Listed below are 16 crystals of space group I4/mmm that contain magnesium with their band gap, volume per atom and formation energy, as computed with PBE in Quantum ESPRESSO 7.5.

| crystal | band gap (eV) | volume per atom (Å³) | formation energy (eV/atom) |
|---|---|---|---|
| BaMgAs | 0.000 | 31.949 | −0.37 |
| SrMg2 | 0.000 | 31.923 | −0.02 |
| Mg3Br4F2 | 3.322 | 26.246 | −2.08 |
| MgHg2 | 0.000 | 22.773 | −0.13 |
| Mg2HgSn2S5 | 0.000 | 21.746 | −0.71 |
| Mg2CdSn2S5 | 0.000 | 21.587 | −0.79 |
| Mg4CBr4 | 0.904 | 20.254 | −0.72 |
| K2MgF4 | 6.447 | 15.483 | −3.16 |
| Sr2CaMgF8 | 6.191 | 14.415 | −3.73 |
| MgCu2 | 0.000 | 14.277 | −0.06 |
| Li2MgTa2O7 | 2.228 | 11.860 | −2.54 |
| Li2MgNb2O7 | 1.550 | 11.765 | −2.42 |
| Mg2CrO4 | 0.000 | 10.553 | −2.02 |
| Mg3Zn2O5 | 2.064 | 9.849 | −2.12 |
| Mg4ZnO5 | 2.695 | 9.710 | −2.40 |
| Mg2SiO4 | 3.603 | 9.343 | −2.42 |

The mean band gap is 5.320 eV for the 3 crystals that contain fluorine and 1.003 eV for the rest. A higher formation energy tends to accompany a smaller band gap, though not in every case. Contrary to this tendency, the band gap of Mg3Br4F2 (3.322 eV) is larger than that of Li2MgNb2O7 (1.550 eV), even though the formation energy of Mg3Br4F2 (−2.08 eV/atom) is higher than that of Li2MgNb2O7 (−2.42 eV/atom). In addition, Mg4CBr4 has a higher formation energy than Mg2CrO4 (−0.72 eV/atom and −2.02 eV/atom, respectively) but a larger band gap (0.904 eV and 0.000 eV, respectively), which constitutes a further exception.